We take 18 crystals that contain oxygen and compare their band gaps, calculated with TASK using VASP. Before these calculations, the structures had been relaxed with PBEsol. Mean atomic mass is read off the composition, so it is not a result of the runs.

| crystal | structure | band gap (eV) | mean atomic mass (u) |
|---|---|---|---|
| BeO | rock salt | 10.90 | 12.51 |
| Mg2ZnO3 | I4/mmm | 4.18 | 27.00 |
| SrTiO3 | R3c | 2.98 | 36.70 |
| SrTiO3 | Amm2 | 2.78 | 36.70 |
| ZnGeO3 | R-3 | 4.12 | 37.20 |
| ZnO | wurtzite | 2.13 | 40.69 |
| BaSrTi2O6 | Pmm2 | 2.86 | 41.67 |
| TaVO5 | P-1 | 2.30 | 44.56 |
| BaTiO3 | Amm2 | 2.93 | 46.64 |
| BaNiO3 | P6_3mc | 1.55 | 48.80 |
| LaCuO3 | cubic perovskite | 0.00 | 50.09 |
| SrSnO3 | R-3c | 3.33 | 50.87 |
| SmCuO3 | cubic perovskite | 0.00 | 52.38 |
| Cd5NiO6 | P31m | 0.00 | 59.73 |
| LaSiO | R-3m | 0.84 | 61.00 |
| CdO | wurtzite | 0.97 | 64.20 |
| KTlO | C2/m | 2.76 | 86.49 |
| HgO | wurtzite | 0.00 | 108.29 |

ZnO 2.13 eV, CdO 0.97 eV, HgO 0.00 eV: going down the group, the band gap falls at every step. Crystals with a larger band gap tend to have a lower mean atomic mass, though not in every case. Take SrSnO3 and ZnO: the band gap is larger for SrSnO3 (3.33 eV against 2.13 eV), but the mean atomic mass is higher (50.87 u against 40.69 u). The band gap barely separates SrTiO3 (Amm2) (2.78 eV) from KTlO (2.76 eV). The mean atomic mass does: 36.70 u against 86.49 u.